# Density of states near the Fermi level and work function calculated for films with (100) faces

Calculated values of the density of states near the Fermi level and work function for 7 films with (100) faces are summarized below. The calculations used r2SCAN as implemented in VASP. The crystal structures had been relaxed with PBEsol before these calculations.

```
crystal        crystal structure                     film  DOS within 0.2 eV of the Fermi level (states/eV per atom)  work function (eV)
Hf2Cu(100)                I4/mmm                    4.7 Å                                                       1.34                3.60
NiPdGe(100)               Pmn2_1                    5.8 Å                                                       0.59                4.70
ZrGa3(100)                     –  10 Å, Ga at the surface                                                       0.54                4.27
Cu3Sn(100)                  Pmmn                    4.3 Å                                                       0.49                4.59
CaNi2P2(100)              I4/mmm                    7.7 Å                                                       0.47                3.90
Os3Sb4P2(100)                  –    9 Å, P at the surface                                                       0.44                5.03
Hf6CN5(100)                 C2/m                   13.5 Å                                                       0.26                1.99
```

Of all entries, Hf2Cu(100) shows the highest density of states near the Fermi level and Hf6CN5(100) the lowest, at 1.34 states/eV per atom and 0.26 states/eV per atom respectively. For these crystals, knowing the density of states near the Fermi level says little about the work function.